Crystals that contain tellurium: band gaps

The table lists 14 crystals that contain tellurium together with their band gaps, calculated with mBJ in VASP 6.6.1. All calculations use structures relaxed beforehand with PBEsol. Unlike the other columns, the mean atomic mass is obtained from the formula and not from calculation.

```
crystal        structure  band gap (eV)  mean atomic mass (u)
Hg2TeSe             P3m1            0.0                151.94
Pb4Te3S            Pm-3m            0.3                155.46
CdHg2Te3            P3m1            0.4                149.40
Pb4TeS3            Pm-3m            0.6                131.57
ZnHg3Te4           P-43m            0.6                147.19
FeTeS             Pmn2_1            0.7                 71.83
Zn2HgTe2Se          P3m1            0.7                110.92
Zn2Cd3Hg5Te10         P1            0.9                137.35
GaCuTe2            I-42d            1.1                 97.12
Zn2HgTe2Se          Imm2            1.3                110.92
Mg8Te3Se4S          R-3m            1.4                 57.82
Zn3TeN4           Pmn2_1            1.7                 47.47
HfTeO4              Cmmm            2.0                 61.68
Ca4Te3Se           Pm-3m            2.2                 77.76
```

Crystals with a larger band gap tend to have a lower mean atomic mass. Of Zn2HgTe2Se (Imm2) and FeTeS, it is Zn2HgTe2Se (Imm2) that has the larger band gap (1.3 eV, against 0.7 eV for FeTeS). Its mean atomic mass, however, is higher: 110.92 u against 71.83 u. The 6 crystals that contain mercury have a mean band gap of 0.7 eV. For the remaining crystals the mean is 1.2 eV.